### Computed defect formation energy, outward shift of the neighbours and maximum shift of a host atom of point defects in crystals that contain sulfur

This table covers 16 point defects in crystals that contain sulfur. For each crystal it gives defect formation energy, outward shift of the neighbours and maximum shift of a host atom, as calculated with PBE in the unnamed plane-wave code.

```
crystal     crystal structure                                                      defect  defect formation energy (eV)  mean outward shift of neighbours (Å)  max. shift of a host atom (Å)
NbWSeS3                     –                         Nb vacancy, sheet, cell of 35 atoms                         6.547                                 0.072                            0.1
WSeS                        –                          W vacancy, sheet, cell of 35 atoms                         5.690                                 0.035                            0.1
NaLuSeS                I4_1md                         Na-on-Lu antisite, cell of 32 atoms                         4.897                                 0.120                            0.2
ZnCd2S3                  Imm2                                Zn vacancy, cell of 29 atoms                         4.204                                 0.022                            0.1
Cr4AlCuS8               F-43m  Cu-on-S antisite (next to 1 Al and 3 Cr), cell of 28 atoms                         3.701                                 0.076                            0.1
ZnCd3Se2S2                 Cm                                Zn vacancy, cell of 31 atoms                         3.511                                 0.017                            0.2
TaTeS                   F-43m                                 S vacancy, cell of 23 atoms                         3.488                                -0.048                            0.1
Mo6SnS8                   R-3                         Sn-on-Mo antisite, cell of 30 atoms                         2.956                                 0.108                            0.4
Li6WSiS8                P-42m                  Li vacancy (site 2 of 3), cell of 31 atoms                         2.703                                -0.030                            0.1
MgCd4Te4S                  Cm                  Te vacancy (site 2 of 4), cell of 29 atoms                         2.524                                -0.106                            0.9
Ga2Te2S                    Cc         Ga vacancy (next to 2 S and 2 Te), cell of 39 atoms                         2.048                                -0.196                            1.4
PbS                 rock salt                                 S vacancy, cell of 31 atoms                         0.950                                -0.054                            0.1
FeCu2GeS4               I-42m                                Cu vacancy, cell of 31 atoms                         0.515                                -0.036                            0.1
NiS                 NiAs type                                Ni vacancy, cell of 35 atoms                         0.011                                -0.046                            0.2
Cu2ZnSnS4               I-42m                         Zn-on-Sn antisite, cell of 32 atoms                        -0.063                                -0.108                            0.1
Sn2SeS3                     –                   S-on-Se antisite, sheet, cell of 36 atoms                        -0.096                                -0.002                            0.0
```

The defect formation energy is highest for the Nb vacancy in NbWSeS3 (6.547 eV). It is lowest for the S-on-Se antisite in Sn2SeS3 (-0.096 eV). Where the defect formation energy is higher, the outward shift of the neighbours is usually larger too. The tendency fails for the Te vacancy in MgCd4Te4S and the S-on-Se antisite in Sn2SeS3. The defect formation energy is 2.524 eV for the Te vacancy in MgCd4Te4S and -0.096 eV for the S-on-Se antisite in Sn2SeS3. The outward shift of the neighbours is -0.106 Å for the Te vacancy in MgCd4Te4S and -0.002 Å for the S-on-Se antisite in Sn2SeS3, so that of the Te vacancy in MgCd4Te4S is smaller. The Zn vacancy in ZnCd2S3 and the Sn-on-Mo antisite in Mo6SnS8 form another exception. The Zn vacancy in ZnCd2S3 has the higher defect formation energy of the two, at 4.204 eV against 2.956 eV. Its outward shift of the neighbours, however, is smaller than that of the Sn-on-Mo antisite in Mo6SnS8, at 0.022 Å against 0.108 Å. Crystals that contain tungsten number 3. Their defect formation energy averages 4.980 eV. The rest average 2.204 eV.